Calculated density and volume per atom of crystals of space group P6_3/mmc

Table contents: density and volume per atom of 11 crystals of space group P6_3/mmc, from PBEsol calculations performed with Quantum ESPRESSO 7.5. Unlike the other columns, the mean atomic mass follows from the chemical formula rather than from calculation.

\begin{tabular}{lrrr}
\hline
crystal & density (g/cm³) & volume per atom (Å³) & mean atomic mass (u) \\
\hline
BaTl2 & 9.2 & 32.91 & 182.0 \\
NaHgSb & 6.7 & 28.50 & 115.1 \\
CsMgCl3 & 3.2 & 27.56 & 52.7 \\
SrAuAs & 8.3 & 24.07 & 119.8 \\
KNbS2 & 4.2 & 19.45 & 49.0 \\
BaPbO3 & 7.6 & 17.26 & 78.5 \\
HfAlPd2 & 10.5 & 16.53 & 104.6 \\
Re3Mo & 18.4 & 14.77 & 163.6 \\
CuF & 5.1 & 13.35 & 41.3 \\
Ti3SiB2 & 4.2 & 12.78 & 32.2 \\
Ti3AlC2 & 4.3 & 12.43 & 32.4 \\
\hline
\end{tabular}

- The volume per atom of BaTl2, 32.91 Å³, is the maximum of the set. The minimum, 12.43 Å³, belongs to Ti3AlC2.
- In most cases the volume per atom is larger where the mean atomic mass is higher.
- Re3Mo deviates from this trend: its mean atomic mass (163.6 u) exceeds that of CsMgCl3 (52.7 u), yet its volume per atom (14.77 Å³) is smaller than that of CsMgCl3 (27.56 Å³).